**Worked example on crystals that contain oxygen: density of states near the Fermi level, degree of spin polarisation near the Fermi level and maximum atomic spin moment**

We calculated the density of states near the Fermi level, degree of spin polarisation near the Fermi level and maximum atomic spin moment for 7 crystals that contain oxygen with AM05 in VASP. The results are given in the table. The calculations started from structures that had been relaxed with PBE. Only the mean atomic mass was independent of the calculations, being fixed by the formula of each crystal.

```
crystal,structure,mean atomic mass (u),DOS within 0.2 eV of the Fermi level (states/eV per atom),degree of spin polarisation (%),max. spin moment of an atom (μB)
MnNiO2,I4_1/amd,36.41,0.671,0.83,4.1
K2IrMoO6,P4/mmm,46.24,0.414,11.58,0.4
SrRuO3,Imma,47.34,0.521,28.06,1.3
HfTi2PbO6,R32,57.74,0.502,31.59,0.6
SrHfTi2O6,R32,45.78,0.434,39.79,0.6
BaHfTi2O6,R32,50.75,0.404,44.25,0.7
MnBiSO2,P4mm,65.60,0.152,100.00,3.6
```

The highest degree of spin polarisation near the Fermi level in the table belonged to MnBiSO2, at 100.00 %, while MnNiO2 had the lowest degree of spin polarisation near the Fermi level, at 0.83 %. The table showed a tendency for the degree of spin polarisation near the Fermi level to be lower in crystals whose density of states near the Fermi level was higher. For HfTi2PbO6 compared with K2IrMoO6, the tendency was reversed. The density of states near the Fermi level was 0.502 states/eV per atom against 0.414 states/eV per atom, while the degree of spin polarisation near the Fermi level was 31.59 % against 11.58 %, so HfTi2PbO6 had the higher density of states near the Fermi level and still the higher degree of spin polarisation near the Fermi level.